### Table of lattice parameter c, density and volume per atom for crystals of space group P-31m

This table gives lattice parameter c, density and volume per atom for 10 crystals of space group P-31m. Calculations done in the unnamed plane-wave code at the r2SCAN+SOC level. Mean atomic mass was taken from the chemical formula. No calculation involved.

| crystal | c (Å) | density (g/cm³) | mean atomic mass (u) | volume per atom (Å³) |
|---|---|---|---|---|
| V6CN2 | 4.51 | 6.1 | 38.41 | 10.493 |
| W2C | 4.75 | 16.9 | 126.56 | 12.456 |
| Ta2N | 4.93 | 15.7 | 125.30 | 13.266 |
| Ta6CN2 | 4.93 | 15.5 | 125.08 | 13.425 |
| Nb6CN2 | 4.97 | 8.1 | 66.38 | 13.658 |
| SrBi2O6 | 5.37 | 6.9 | 66.84 | 16.023 |
| MgZnTe2 | 6.69 | 5.7 | 86.22 | 25.127 |
| CaZn5Te6 | 6.82 | 6.2 | 94.38 | 25.261 |
| Mg5ZnTe6 | 6.81 | 5.1 | 79.38 | 25.935 |
| CaZnTe2 | 7.09 | 5.2 | 90.16 | 28.531 |

Trend: larger volume per atom, lower density. It holds for most rows, not all. Ta6CN2 and V6CN2 go against this. Volume per atom: 13.425 Å³ for Ta6CN2, 10.493 Å³ for V6CN2. Density: 15.5 g/cm³ for Ta6CN2, 6.1 g/cm³ for V6CN2. So Ta6CN2 has the larger volume per atom but the higher density. Mean atomic mass: 125.08 u for Ta6CN2, 38.41 u for V6CN2. Density is mean atomic mass over volume per atom. So Ta6CN2 is denser than V6CN2, although its volume per atom is larger. Close in volume per atom, not in density. Ta6CN2: 13.425 Å³ and 15.5 g/cm³. Nb6CN2: 13.658 Å³ and 8.1 g/cm³. Split the table. The 4 crystals that contain tellurium have a mean density of 5.5 g/cm³. The remaining ones have 11.5 g/cm³. Density along one group of the periodic table: V6CN2 6.1 g/cm³, Nb6CN2 8.1 g/cm³, Ta6CN2 15.5 g/cm³. Steady rise.